The table below lists the volumes per atom of 16 crystals of space group Fmm2, calculated at the SevenNet-l3i5 level with SevenNet. The mean atomic mass is not a calculated result but follows directly from the chemical formula.

| crystal | mean atomic mass (u) | volume per atom (Å³) |
|---|---|---|
| Al3Cu2Rh | 51.8 | 14.1 |
| NbWMo | 124.2 | 16.7 |
| FeCu2SnS4 | 53.7 | 20.0 |
| V4Co2Ni2Si3Ge | 49.7 | 13.7 |
| Si3Ge | 39.2 | 22.3 |
| Ta3Co2Mo | 126.1 | 15.2 |
| ZnAg2GeSe2S2 | 72.0 | 23.9 |
| Cs2SiCl3F3 | 50.8 | 27.4 |
| Ti2TaNbAl8Ni4 | 51.3 | 14.3 |
| Si3Sn | 50.7 | 25.0 |
| Si3Ge4Sn | 61.7 | 23.6 |
| TiSi3O8 | 21.7 | 19.7 |
| W3Si2Ge4 | 99.8 | 14.8 |
| CdCu2SnTe2S2 | 84.7 | 26.0 |
| Si3SnO8 | 27.6 | 20.3 |
| Al2In2AsP3 | 56.4 | 24.3 |

The volume per atom is largest for Cs2SiCl3F3 (27.4 Å³) and smallest for V4Co2Ni2Si3Ge (13.7 Å³). Within this table, the mean atomic mass and the volume per atom show no clear relation to each other. Averaged over the 5 crystals that contain tin, the volume per atom is 23.0 Å³, compared with 18.8 Å³ for the others.